Values of density of states near the Fermi level, Fermi velocity and density are given for 6 crystals that contain platinum. They were obtained from PW91 calculations run in VASP.

| crystal | DOS within 0.2 eV of the Fermi level (states/eV per atom) | mean Fermi velocity (×10⁵ m/s) | density (g/cm³) |
|---|---|---|---|
| ZrPt (CsCl type) | 1.0 | 5.5 | 12.546 |
| Al2Pt (P4/mmm) | 0.4 | 8.1 | 7.700 |
| PtMo (WC type) | 0.8 | 5.5 | 15.488 |
| In2Pt (antifluorite) | 0.4 | 10.9 | 10.355 |
| Ga2Pt (antifluorite) | 0.4 | 9.5 | 10.184 |
| LiGa2Pt (Heusler) | 0.2 | 10.7 | 9.559 |

The table shows a broad positive relation between density of states near the Fermi level and density: a higher density of states near the Fermi level usually accompanies a higher density. A deviation: ZrPt has density of states near the Fermi level 1.0 states/eV per atom and density 12.546 g/cm³, while PtMo has density of states near the Fermi level 0.8 states/eV per atom and density 15.488 g/cm³. Although the density of states near the Fermi level of ZrPt is higher, its density is lower. The volumes obtained with PW91 usually exceed measured volumes slightly, which makes the densities slightly too low.